**Notes on degree of spin polarisation near the Fermi level, maximum atomic spin moment and density of states near the Fermi level in crystals of space group P3m1 that contain sulfur**

Calculated degree of spin polarisation near the Fermi level, maximum atomic spin moment and density of states near the Fermi level for 6 crystals of space group P3m1 that contain sulfur (r2SCAN, GPAW). Structures were relaxed beforehand with PBE+D3(BJ). The mean atomic mass needs no calculation beyond the formula.

| crystal | mean atomic mass (u) | degree of spin polarisation (%) | max. spin moment of an atom (μB) | DOS within 0.2 eV of the Fermi level (states/eV per atom) |
|---|---|---|---|---|
| Re2TeSeS2 | 107.19 | 15.85 | 0.6 | 0.57 |
| Re2TeS3 | 99.37 | 28.35 | 0.6 | 0.57 |
| ReWTeS3 | 98.97 | 49.79 | 0.6 | 0.29 |
| TiReSeS3 | 68.20 | 71.47 | 0.5 | 0.52 |
| NbVTeS3 | 61.27 | 53.48 | 0.9 | 0.39 |
| VMoSeS3 | 53.67 | 60.51 | 0.9 | 0.18 |

On the whole, crystals with a higher density of states near the Fermi level also have a higher mean atomic mass, though not without exception. TiReSeS3 goes against this: its density of states near the Fermi level is higher than that of ReWTeS3 (0.52 states/eV per atom against 0.29 states/eV per atom), yet its mean atomic mass of 68.20 u is lower than the 98.97 u of ReWTeS3.